# Computed density and mean nearest-neighbour distance of crystals that contain lanthanum

This table gives computed density and mean nearest-neighbour distance for 18 crystals that contain lanthanum. The calculations used PET-OMAD-S as implemented in UPET. We list the mean atomic mass for reference. It derives from the formula, not from the calculations.

| crystal | structure | mean atomic mass (u) | density (g/cm³) | mean nearest-neighbour distance (Å) |
|---|---|---|---|---|
| BaLiLaTeO6 | F-43m | 50.68 | 6.4 | 2.1580 |
| LaIO | P4/nmm | 93.94 | 5.3 | 2.7473 |
| LiLaZn4Ge4 | P4mm | 69.79 | 6.2 | 2.5995 |
| KLaHf2Se6 | P4/mmm | 100.88 | 6.1 | 2.7727 |
| LaTaO4 | Cmc2_1 | 63.98 | 7.5 | 2.0350 |
| LiLaTi2O6 | I-42m | 33.76 | 5.0 | 2.0412 |
| La4NiO8 | Cmmm | 57.10 | 6.9 | 2.0845 |
| La5Bi3 | P6_3/mcm | 165.19 | 8.3 | 3.3005 |
| LaAs | zinc blende | 106.92 | 4.7 | 2.9157 |
| CaLaBi | Cmm2 | 129.32 | 6.5 | 3.2255 |
| LaCuSb2 | P4/nmm | 111.49 | 7.7 | 2.9098 |
| La6MgIn | P4/mmm | 121.57 | 6.5 | 3.5102 |
| LaNi2Si3 | P6/mmm | 56.76 | 6.4 | 2.5142 |
| LaB3O6 | C2/c | 26.73 | 4.1 | 1.4815 |
| LaTlAsCl | R3m | 113.42 | 6.1 | 2.9585 |
| La4AsP3 | Pm-3m | 90.44 | 5.5 | 3.0192 |
| La4Ni3O8 | I4/mmm | 57.31 | 7.2 | 2.1540 |
| La8Te | P-62m | 137.65 | 6.7 | 3.3213 |

We observe a positive trend between the mean atomic mass and the mean nearest-neighbour distance. Exceptions may occur. Compare LaTaO4 with BaLiLaTeO6. The mean atomic mass is higher for LaTaO4 (63.98 u against 50.68 u). The mean nearest-neighbour distance is smaller for LaTaO4 (2.0350 Å against 2.1580 Å). The mean nearest-neighbour distance spans from 1.4815 Å for LaB3O6 to 3.5102 Å for La6MgIn.